# A look at the maximum atomic spin moment and density of states near the Fermi level of crystals with the Heusler structure

I ran PBEsol calculations in SIESTA 5.4.2 for 8 crystals with the Heusler structure, and the table collects the resulting maximum atomic spin moment and density of states near the Fermi level. All structures were first relaxed with PBE, and the calculations start from those.

```
crystal  max. spin moment of an atom (μB)  DOS within 0.2 eV of the Fermi level (states/eV per atom)
MnCo2Si                             2.885                                                        0.3
MnCo2Ge                             2.971                                                        0.3
CrCo2Si                             1.966                                                        0.6
MnGaCo2                             2.667                                                        0.6
Ta2CoMo                             0.919                                                        0.7
NbMn2Al                             1.138                                                        0.8
VCo2Si                              1.008                                                        1.0
GaNi2Ru                             0.700                                                        1.5
```

Of all the crystals in the table, MnCo2Ge has the largest maximum atomic spin moment, 2.971 μB. The smallest maximum atomic spin moment, 0.700 μB, belongs to GaNi2Ru. Crystals with a larger maximum atomic spin moment mostly turn out to have a lower density of states near the Fermi level. NbMn2Al and Ta2CoMo break the pattern. With 1.138 μB, NbMn2Al has the larger maximum atomic spin moment (against 0.919 μB for Ta2CoMo), while its density of states near the Fermi level of 0.8 states/eV per atom is higher than the 0.7 states/eV per atom of Ta2CoMo.